This data set holds 8 films with (110) faces that contain silicon with their density of states near the Fermi level and work function, all calculated with PBEsol using VASP. The crystal structures had been relaxed with PBE before these calculations.

```
crystal        crystal structure                    film  DOS within 0.2 eV of the Fermi level (states/eV per atom)  work function (eV)
NiSiGe(110)         half-Heusler                   4.0 Å                                                       0.44                4.65
WMoSi4(110)               P4/mmm                   9.1 Å                                                       0.48                4.39
CoNiSi2(110)                   –  9 Å, Co at the surface                                                       0.57                4.98
MoSiGe(110)                 I4mm                   9.3 Å                                                       0.59                4.34
CoMoSi(110)         half-Heusler                   5.9 Å                                                       0.63                4.79
CoNiSiGe(110)               Pmm2                   9.0 Å                                                       0.64                4.85
CoSi(110)              CsCl type                   5.9 Å                                                       0.66                5.03
CoSi2(110)              fluorite                   7.6 Å                                                       0.69                5.02
```

The highest density of states near the Fermi level in the table belonged to CoSi2(110) (0.69 states/eV per atom), the lowest to NiSiGe(110) (0.44 states/eV per atom). Where the density of states near the Fermi level was higher, the work function was mostly larger too.

MoSiGe(110) and NiSiGe(110) did not fit this. The density of states near the Fermi level of MoSiGe(110) was higher (0.59 states/eV per atom against 0.44 states/eV per atom), but its work function, 4.34 eV, was smaller than the 4.65 eV of NiSiGe(110). The mean density of states near the Fermi level was 0.64 states/eV per atom for the 5 crystals that contain cobalt and 0.50 states/eV per atom for the rest.